For 8 crystals of space group Fm-3m, the table shows the formation energy, volume per atom and band gap. These were obtained from r2SCAN calculations in the unnamed plane-wave code.

```
crystal    formation energy (eV/atom)  volume per atom (Å³)  band gap (eV)
La2AlBiO6                     −2.6736                 13.72           1.15
GaCu7                         −0.0530                 11.80           0.00
Cs3Bi                         −0.4987                 51.39           0.80
Cs3As                         −0.3992                 43.31           1.25
Sr2MgTeO6                     −2.5455                 12.43           3.44
Ca2ZrHfO6                     −3.4381                 13.75           4.08
TiPd7                         −0.3287                 14.87           0.00
Cs3Sb                         −0.5308                 48.98           1.28
```

- Consider Cs3As 1.25 eV, Cs3Sb 1.28 eV, Cs3Bi 0.80 eV. Only one element changes, going down its group. The band gap shows no steady trend.
- The band gap and the formation energy tend to move in opposite directions. Where the band gap is larger, the formation energy is mostly lower.
- Cs3Sb does not fit the pattern when set beside La2AlBiO6. Its band gap is larger (1.28 eV against 1.15 eV). Its formation energy is higher (−0.5308 eV/atom against −2.6736 eV/atom).